## Table of maximum atomic spin moment and maximum gap near the Fermi level for point defects in crystals that contain nickel

Using VASP 6.6.1, the maximum atomic spin moment and maximum gap near the Fermi level of 9 point defects in crystals that contain nickel were calculated with HSE06. The results are tabulated below. The geometries used here were obtained from an earlier relaxation with r2SCAN.

```
crystal  crystal structure                             defect  max. spin moment of an atom (μB)  max. gap near the Fermi level (eV)
NiBr2                    –  Te-doped, sheet, cell of 36 atoms                             1.596                                1.40
NiMoO4                P2/c          F-doped, cell of 24 atoms                             1.713                                2.03
Ni2SiO4             spinel          S-doped, cell of 28 atoms                             1.732                                3.10
TiNiO3                 R-3          F-doped, cell of 40 atoms                             1.716                                3.11
CaNi4O8               R-3m          S-doped, cell of 26 atoms                             1.702                                1.39
MgNiO3                 R-3   H interstitial, cell of 41 atoms                             0.881                                2.53
MnNiF6                 R-3         Ti-doped, cell of 32 atoms                             2.951                                3.49
GeNi2O4             spinel         Al-doped, cell of 28 atoms                             1.701                                3.11
MnNiHO3             Cmc2_1  Li interstitial, cell of 25 atoms                             4.437                                1.39
```

Values of maximum atomic spin moment of 1.596 μB for Te-doped NiBr2 and 4.437 μB for the Li interstitial in MnNiHO3 are found, despite nearly equal values of maximum gap near the Fermi level of 1.40 eV and 1.39 eV. The maximum gap near the Fermi level and the maximum atomic spin moment do not appear to be related in any clear way here.